# Computed formation energy, density and volume per atom for a set of crystals that contain carbon

This data set lists the formation energy, density and volume per atom of 11 crystals that contain carbon, all calculated with PBE in GPAW.

| crystal | formation energy (eV/atom) | density (g/cm³) | volume per atom (Å³) |
|---|---|---|---|
| Ge3Sn8C3 (Cm) | 0.712 | 5.9 | 24.16 |
| VAu2CS (P-6m2) | 0.641 | 9.4 | 17.21 |
| Ge3C (R3m) | 0.560 | 5.3 | 17.90 |
| Si6GeSn2C7 (Imm2) | 0.411 | 4.4 | 13.14 |
| Si2Ge3Sn2C (Cm) | 0.402 | 4.9 | 22.10 |
| Ta5NbC6 (P-6) | −0.147 | 12.1 | 12.25 |
| Hf3Al2WC2 (P3m1) | −0.559 | 10.5 | 15.76 |
| Nb4AlGaC2 (P-6m2) | −0.602 | 7.0 | 14.58 |
| TiVC2 (Imma) | −0.673 | 5.3 | 9.58 |
| Nb7WCN5 (Amm2) | −0.833 | 9.1 | 11.92 |
| Hf4Ti2C3N3 (Pm) | −1.336 | 10.7 | 11.53 |

Among the crystals listed, the largest volume per atom belongs to Ge3Sn8C3 (24.16 Å³) and the smallest volume per atom to TiVC2 (9.58 Å³). A larger volume per atom mostly goes together with a higher formation energy in this set, with some exceptions. Set against VAu2CS, Si2Ge3Sn2C breaks the pattern: with 22.10 Å³ its volume per atom is larger than the 17.21 Å³ of VAu2CS, but with 0.402 eV/atom its formation energy is lower than the 0.641 eV/atom of VAu2CS. The mean volume per atom is 19.32 Å³ among the 4 crystals that contain germanium and 13.26 Å³ among the rest.